We calculated the minimum direct gap and mean nearest-neighbour distance for 8 crystals that contain germanium with r2SCAN in the unnamed plane-wave code, and the results are listed below. Unlike the other columns, the mean atomic mass is not calculated from the crystal structure but from the formula alone.

| crystal | structure | minimum direct gap (eV) | mean nearest-neighbour distance (Å) | mean atomic mass (u) |
|---|---|---|---|---|
| TiSi2Ge3N8 | Pm | 2.668 | 1.78 | 31 |
| SiGe7 | P3m1 | 0.370 | 2.43 | 67 |
| Si2GeN4 | P1 | 4.404 | 1.74 | 26 |
| SiGe | Amm2 | 0.816 | 2.39 | 50 |
| Ge4TeS3 | R-3m | 0.158 | 2.75 | 64 |
| MoGeH2O6 | R-3 | 2.058 | 1.54 | 27 |
| Hf2GeSnO8 | Immm | 2.690 | 1.97 | 56 |
| GeSnSe4 | I-4 | 1.858 | 2.40 | 85 |

The mean nearest-neighbour distance runs from 1.54 Å for MoGeH2O6 up to 2.75 Å for Ge4TeS3. There is a tendency here: a larger mean nearest-neighbour distance usually goes along with a higher mean atomic mass. The trend is not followed by Ge4TeS3 and GeSnSe4. The mean nearest-neighbour distance of Ge4TeS3 is larger (2.75 Å, against 2.40 Å for GeSnSe4), while the mean atomic mass of Ge4TeS3, at 64 u, is lower than the 85 u of GeSnSe4. For SiGe, the mean nearest-neighbour distance is 2.39 Å and the mean atomic mass is 50 u. For GeSnSe4, the mean nearest-neighbour distance is close at 2.40 Å, but the mean atomic mass is clearly different at 85 u.